## Mean nearest-neighbour distance, minimum optical phonon frequency and minimum direct gap of crystals of three elements

This table covers 13 crystals of three elements. The columns give mean nearest-neighbour distance, minimum optical phonon frequency and minimum direct gap, calculated with PBE+U using VASP.

```
crystal         structure  mean nearest-neighbour distance (Å)  min. optical phonon at Γ (cm⁻¹)  minimum direct gap (eV)
ZnCdO2               P3m1                                2.021                            67.21                    0.201
Zn2TeSe              P3m1                                2.523                            44.79                    0.648
K2LiSb               Cmcm                                3.146                            57.41                    0.953
LuNiP        half-Heusler                                2.521                           183.26                    0.973
NbFeSb       half-Heusler                                2.570                           197.00                    1.224
VFeSb        half-Heusler                                2.507                           219.38                    1.323
TaFeSb       half-Heusler                                2.565                           173.26                    1.574
HfSnO3   cubic perovskite                                2.240                          -164.11                    1.796
Ce3ZrO8            P4/mmm                                2.327                           -73.12                    2.232
CoAgO2               R-3m                                1.978                            91.19                    2.257
MgZnO2               P3m1                                1.975                           138.62                    2.263
GeCO4               F-43m                                1.439                          -262.33                    2.757
BeCdF4               Cmmm                                1.829                          -451.63                    4.008
```

The largest minimum direct gap belongs to BeCdF4. The smallest belongs to ZnCdO2. On the whole, the minimum direct gap drops as the mean nearest-neighbour distance rises. TaFeSb and ZnCdO2 go against the tendency. The mean nearest-neighbour distance is larger for TaFeSb, at 2.565 Å against 2.021 Å. Its minimum direct gap is still larger, at 1.574 eV against 0.201 eV. Imaginary phonon frequencies appear in the table with a negative sign. Where they occur, the structure is not stable in its present form.